**Results for crystals that contain indium: volume per atom and effective electron mass**

Here we have 13 crystals that contain indium. Their volume per atom and effective electron mass were computed with PBEsol, using VASP 6.6.1.

| crystal | volume per atom (Å³) | electron mass (mₑ) |
|---|---|---|
| Ga2In2AsP3 (Pmm2) | 23.3 | 0.05 |
| Al2Ga9InN12 (P31m) | 11.5 | 0.18 |
| Al4In4Sb7As (Fmm2) | 31.0 | 0.04 |
| AlInP2 (I-42d) | 22.7 | 0.34 |
| In2BiSe4 (P4/nnc) | 29.6 | 0.28 |
| InTlAg2I4 (I422) | 31.6 | 0.38 |
| YSc3InN5 (Cm) | 12.1 | 0.37 |
| Al3GaIn8P12 (P1) | 23.6 | 0.10 |
| Al4GaInN6 (P3m1) | 11.4 | 0.30 |
| Ga4InBN6 (P3m1) | 11.1 | 0.20 |
| Na5InSe4 (P2_1/m) | 25.9 | 0.20 |
| Sr2In2O5 (Ima2) | 15.5 | 0.30 |
| GaInN2 (P-3m1) | 13.1 | 0.08 |

There is no obvious pattern linking the volume per atom to the effective electron mass in these results. Among the crystals that contain nitrogen, 5 in number, the mean volume per atom is 11.8 Å³. For the other crystals it is 25.4 Å³.

Compare Al4In4Sb7As and InTlAg2I4: almost equal in volume per atom (31.0 Å³ against 31.6 Å³), but well apart in effective electron mass (0.04 mₑ against 0.38 mₑ). Looking at the volume per atom, InTlAg2I4 sits at the top with 31.6 Å³, while Ga4InBN6 is at the bottom with 11.1 Å³.